# Maximum atomic spin moment, density of states near the Fermi level and degree of spin polarisation near the Fermi level in crystals that contain cobalt, calculated values

Values of maximum atomic spin moment, density of states near the Fermi level and degree of spin polarisation near the Fermi level for 18 crystals that contain cobalt. They were calculated in VASP 6.6.1 with AM05. Relaxation of the structures was done earlier, with PBEsol.

| crystal | structure | max. spin moment of an atom (μB) | DOS within 0.2 eV of the Fermi level (states/eV per atom) | degree of spin polarisation (%) |
|---|---|---|---|---|
| Al5CoNi | R3m | 0.57 | 0.462 | 9.1 |
| K2CoF4 | I4/mmm | 2.67 | 0.703 | 100.0 |
| Fe4CoPt5 | P4/mmm | 2.84 | 0.778 | 45.4 |
| Cd2Co3Ni3N2 | Pmmm | 0.92 | 0.884 | 31.6 |
| CoCu | CsCl type | 1.42 | 0.897 | 68.4 |
| Co3Ni4Cu3 | P3m1 | 1.71 | 0.943 | 57.3 |
| BaCo2As2 | I4/mmm | 0.06 | 0.950 | 5.3 |
| FeCo | Pmm2 | 2.60 | 0.950 | 65.4 |
| MnFeCo3Pd3 | P2/m | 3.35 | 0.975 | 54.3 |
| CoCu | NiAs type | 1.53 | 1.011 | 65.8 |
| Co7Cu | C2/m | 1.62 | 1.113 | 73.0 |
| MnFe2Co | P4/mmm | 2.27 | 1.149 | 13.2 |
| CoIrW | Imma | 0.84 | 1.280 | 31.9 |
| TaCoIr | Imma | 0.62 | 1.282 | 17.1 |
| TiCo3 | Cu3Au type | 0.95 | 1.318 | 45.8 |
| MnFe2Co2 | Fmm2 | 2.52 | 1.359 | 8.0 |
| CoPd | CsCl type | 1.95 | 1.671 | 87.9 |
| CoNi | CsCl type | 1.66 | 1.843 | 80.2 |

There is no clear link between density of states near the Fermi level and degree of spin polarisation near the Fermi level here. Density of states near the Fermi level ranges from 0.462 states/eV per atom for Al5CoNi to 1.843 states/eV per atom for CoNi. Compare Co3Ni4Cu3 with BaCo2As2. Density of states near the Fermi level: 0.943 states/eV per atom and 0.950 states/eV per atom, nearly the same. Degree of spin polarisation near the Fermi level: 57.3 % and 5.3 %, clearly different.